We calculate the band gaps of 9 crystals that contain germanium. We use AM05 and run the calculations in SIESTA. The table below shows the results. The geometries are those relaxed with PBEsol, not with the method used for the values. The column of mean atomic mass needs no calculation. The formula determines it.

| crystal | band gap (eV) | mean atomic mass (u) |
|---|---|---|
| Si5GeN8 (Pm) | 3.93 | 23.22 |
| GeO2 (rutile) | 1.30 | 34.88 |
| GeSn2N4 (P2_1/m) | 0.60 | 52.30 |
| SiGe (zinc blende) | 0.59 | 50.36 |
| Sc2GeTe2Se2 (Imm2) | 0.23 | 82.24 |
| TiCoGe (P-62m) | 0.00 | 59.81 |
| MnCoRhGe (F-43m) | 0.00 | 72.35 |
| Pd4SiGe3 (Pm) | 0.00 | 83.96 |
| Sc2GeTe2SeS (Imm2) | 0.00 | 75.54 |

The table shows a trend. The band gap is usually smaller in crystals whose mean atomic mass is higher. An exception is Sc2GeTe2Se2 against TiCoGe. Its mean atomic mass is higher (82.24 u against 59.81 u), yet its band gap is larger (0.23 eV against 0.00 eV). The 3 crystals that contain silicon have a mean band gap of 1.51 eV. The others have a mean of 0.35 eV.